Ionisation energy, band gap and electron affinity of films that contain zinc

The following table contains calculated values: the ionisation energy, band gap and electron affinity of 12 films that contain zinc, obtained with PBE0@PBE in GPAW 26.7.0. Before the present calculations, all structures were relaxed with LDA.

| crystal | crystal structure | film | ionisation energy (eV) | band gap (eV) | electron affinity (eV) |
|---|---|---|---|---|---|
| MgZn2TeS2(010) | – | 12 Å, Te at the surface | 5.4 | 2.782 | 2.621 |
| ZnGeAs2(110) | I-42d | 7.9 Å | 5.6 | 1.591 | 4.029 |
| ZnCd2Te2S(010) | Imm2 | 8.6 Å | 5.9 | 2.534 | 3.398 |
| ZnCd2Te2Se(010) | Imm2 | 8.7 Å | 6.0 | 2.695 | 3.303 |
| Zn2CdTe3(11-20) | P3m1 | 4.3 Å | 6.2 | 3.777 | 2.424 |
| MgZn2SeS2(010) | – | 12 Å, Se at the surface | 6.7 | 4.063 | 2.647 |
| ZnCdHgS3(010) | Imm2 | 7.9 Å | 6.7 | 3.011 | 3.726 |
| MgZn2S3(010) | Cc | 17.2 Å | 7.2 | 4.650 | 2.582 |
| Mg2ZnCdO4(11-20) | P3m1 | 4.9 Å | 7.3 | 4.184 | 3.068 |
| Mg3ZnO4(11-20) | P3m1 | 6.4 Å | 7.3 | 4.929 | 2.328 |
| ZnO(100) | P4_2/mnm | 8.3 Å | 7.5 | 3.694 | 3.766 |
| ZnHgF4(100) | Cmmm | 14.0 Å | 10.0 | 4.309 | 5.643 |

The largest band gap is found for Mg3ZnO4(11-20) and the smallest for ZnGeAs2(110). In general, a higher ionisation energy goes together with a larger band gap.

Not every pair follows this pattern. For ZnO(100) the ionisation energy is 7.5 eV and for MgZn2S3(010) it is 7.2 eV, so ZnO(100) has the higher ionisation energy, yet the band gap of ZnO(100), 3.694 eV, is smaller than the 4.650 eV of MgZn2S3(010). Comparing ZnCd2Te2S(010) with MgZn2TeS2(010) yields one more exception: the ionisation energy is higher for ZnCd2Te2S(010) (5.9 eV) than for MgZn2TeS2(010) (5.4 eV), but the band gap of ZnCd2Te2S(010) (2.534 eV) is smaller than that of MgZn2TeS2(010) (2.782 eV). For the 5 crystals that contain magnesium, the band gap averages 4.122 eV, against 3.087 eV for the other crystals.